**Computed formation energy, band gap, mean nearest-neighbour distance and density of crystals of space group R3 that contain phosphorus**

We calculated the formation energy, band gap, mean nearest-neighbour distance and density of 13 crystals of space group R3 that contain phosphorus with PBE in GPAW. The table reports the results.

\begin{tabular}{lrrrr}
\hline
crystal & formation energy (eV/atom) & band gap (eV) & mean nearest-neighbour distance (Å) & density (g/cm³) \\
\hline
Sn3PO4F3 & -2.00 & 3.86 & 1.8600 & 4.18 \\
Li2NbPS6 & -0.66 & 0.91 & 2.1819 & 2.44 \\
Al8AsP7 & -0.45 & 0.90 & 2.3494 & 2.71 \\
NaLiNbPS6 & -0.65 & 0.71 & 2.2104 & 2.35 \\
Na2NbPS6 & -0.63 & 0.53 & 2.2421 & 2.32 \\
Pt3PO4F3 & -0.84 & 0.45 & 1.8183 & 6.82 \\
Co3PO4F3 & -1.40 & 0.35 & 1.7718 & 3.33 \\
In8As7P & -0.14 & 0.00 & 2.6307 & 5.79 \\
TaMnMoP3 & -0.59 & 0.00 & 2.4190 & 8.18 \\
Cu3PO4F3 & -1.32 & 0.00 & 1.7377 & 3.42 \\
TaWMoP3 & -0.67 & 0.00 & 2.4826 & 10.18 \\
TaNbMoP3 & -0.88 & 0.00 & 2.5094 & 8.26 \\
In6SbAs4P & -0.21 & 0.00 & 2.6517 & 5.29 \\
\hline
\end{tabular}

The band gap mostly falls as the density rises. One exception is Sn3PO4F3. Its density of 4.18 g/cm³ exceeds the 2.32 g/cm³ of Na2NbPS6, but its band gap (3.86 eV) is larger than that of Na2NbPS6 (0.53 eV). A further exception appears when Pt3PO4F3 is compared with Cu3PO4F3. Here Pt3PO4F3 shows the higher density (6.82 g/cm³ against 3.42 g/cm³). Yet its band gap of 0.45 eV is larger than the 0.00 eV found for Cu3PO4F3.